**Work function, surface energy and density of states near the Fermi level of films that contain molybdenum**

The work function, surface energy and density of states near the Fermi level below were calculated for 18 films that contain molybdenum with r2SCAN, using VASP.

| crystal | crystal structure | film | work function (eV) | surface energy (J/m²) | DOS within 0.2 eV of the Fermi level (states/eV per atom) |
|---|---|---|---|---|---|
| Ti3MoSi2C6(100) | C2 | 4.8 Å | 4.250 | 1.642 | 0.268 |
| Ti3MoN2(100) | Imm2 | 4.1 Å | 3.451 | 1.865 | 0.794 |
| MoSiC2(11-20) | R3m | 6.2 Å | 4.593 | 1.975 | 0.237 |
| TiMo3N2(010) | Imm2 | 8.4 Å | 3.862 | 2.003 | 0.549 |
| HfMo2Si6(001) | C222 | 13.0 Å | 4.178 | 2.113 | 0.359 |
| Ta2WMoSi8(010) | Cmm2 | 8.0 Å | 4.356 | 2.215 | 0.426 |
| MoB2(11-20) | P6/mmm | 7.6 Å | 5.255 | 2.274 | 0.616 |
| Nb2MoSi6(001) | C222 | 6.5 Å | 3.912 | 2.286 | 0.881 |
| Ti3Al2Mo(10-10) | P-3m1 | 11.6 Å | 3.986 | 2.411 | 0.648 |
| Pt2Mo(001) | Immm | 16.5 Å | 5.477 | 2.459 | 0.768 |
| RuMo(11-20) | WC type | 8.2 Å | 4.149 | 2.690 | 0.890 |
| VMoN2(11-20) | P-6m2 | 8.4 Å | 4.394 | 2.732 | 0.416 |
| NbMo(110) | CsCl type | 6.8 Å | 4.594 | 2.831 | 1.074 |
| Mo2C(10-10) | P-31m | 13.5 Å | 4.387 | 3.115 | 0.688 |
| TaW3Mo(010) | Fmm2 | 9.0 Å | 4.772 | 3.225 | 0.688 |
| W3Mo4(110) | C2/m | 4.3 Å | 4.330 | 3.253 | 1.035 |
| W5Mo(010) | Cmmm | 4.5 Å | 4.635 | 3.279 | 0.945 |
| Ta3WMo2(101) | P4/mmm | 9.1 Å | 3.811 | 3.328 | 0.799 |

Crystals with a higher surface energy mostly have a higher density of states near the Fermi level as well. VMoN2(11-20) goes against this: its surface energy is higher than that of Ti3MoN2(100) (2.732 J/m² against 1.865 J/m²), yet its density of states near the Fermi level is lower (0.416 states/eV per atom against 0.794 states/eV per atom). Similar surface energy does not mean similar density of states near the Fermi level: RuMo(11-20) and VMoN2(11-20) have 2.690 J/m² and 2.732 J/m², but 0.890 states/eV per atom and 0.416 states/eV per atom. Ta3WMo2(101) tops the table in surface energy with 3.328 J/m², while Ti3MoSi2C6(100) is at the bottom with 1.642 J/m². Averaged over the 5 crystals that contain tungsten, the surface energy is 3.060 J/m². For the others it is 2.338 J/m².